Each row gives distance to the site's neighbours and change in volume per atom for one of 11 point defects in crystals that contain niobium. The values come from PBE+D3(BJ) calculations in VASP.

| crystal | crystal structure | defect | mean distance to neighbours (Å) | change in volume (%) |
|---|---|---|---|---|
| NbMoSeS3 | P3m1 | P-doped, cell of 24 atoms | 2.4267 | -0.01 |
| NbSeS | R3m | 25% P | 2.4391 | 0.58 |
| NbSbS4 | P-6m2 | 25% W | 2.4431 | -0.59 |
| NbS2 | CdI2 type | P-doped, +1% biaxial strain in the (0001) plane, cell of 27 atoms | 2.4770 | -0.72 |
| NbW3S8 | Imm2 | 6.25% Cl | 2.4799 | 0.30 |
| NbTeSe | P-6m2 | As-doped, cell of 36 atoms | 2.5629 | -0.08 |
| NbWTeS3 | P3m1 | 16.7% As | 2.5810 | 0.83 |
| NbWTeSe3 | P3m1 | Sb-doped, cell of 24 atoms | 2.7465 | 0.11 |
| TaNbTe2Se2 | P-6m2 | Sb-doped, cell of 24 atoms | 2.8047 | 1.75 |
| NbSnS4 | P-3m1 | 25% Sb | 2.9278 | 7.84 |
| Nb2TeSe3 | P3m1 | 16.7% Bi | 3.0738 | 2.52 |

- Where the change in volume per atom is larger, the distance to the site's neighbours is mostly larger too.
- NbSeS with 25% P and As-doped NbTeSe go against this tendency. NbSeS with 25% P has the larger change in volume per atom of the two (0.58 % against -0.08 %). Yet its distance to the site's neighbours is smaller: 2.4391 Å against 2.5629 Å.
- Of the crystals listed, 7 contain sulfur. Their mean distance to the site's neighbours is 2.5392 Å, against 2.7970 Å for the others.